Crystals that contain gallium: band gap and effective hole mass

GPAW 26.7.0 calculations with LDA gave the band gap and effective hole mass of the 8 crystals that contain gallium in the table. Relaxation of the structures had been done earlier, with r2SCAN.

<table>
<tr><th>crystal</th><th>band gap (eV)</th><th>hole mass (mₑ)</th></tr>
<tr><td>Al5GaAs6 (Pmm2)</td><td>1.337</td><td>0.20</td></tr>
<tr><td>Sc2GaInS6 (R3)</td><td>1.513</td><td>0.81</td></tr>
<tr><td>Al2GaInN4 (Pm)</td><td>1.731</td><td>0.57</td></tr>
<tr><td>Ga2TeS2 (I4_1md)</td><td>1.958</td><td>1.53</td></tr>
<tr><td>YAl2GaN4 (Pm)</td><td>2.112</td><td>2.35</td></tr>
<tr><td>AlGa5N6 (R3)</td><td>2.411</td><td>0.48</td></tr>
<tr><td>Ga3AlN4 (P3m1)</td><td>2.434</td><td>0.64</td></tr>
<tr><td>Al5GaN6 (P31m)</td><td>3.884</td><td>0.69</td></tr>
</table>

Here the band gap gives no clear indication of the effective hole mass. The 5 crystals that contain nitrogen have a mean band gap of 2.514 eV, the others one of 1.603 eV. Expect LDA band gaps to be smaller than measured band gaps, as is usual for this method.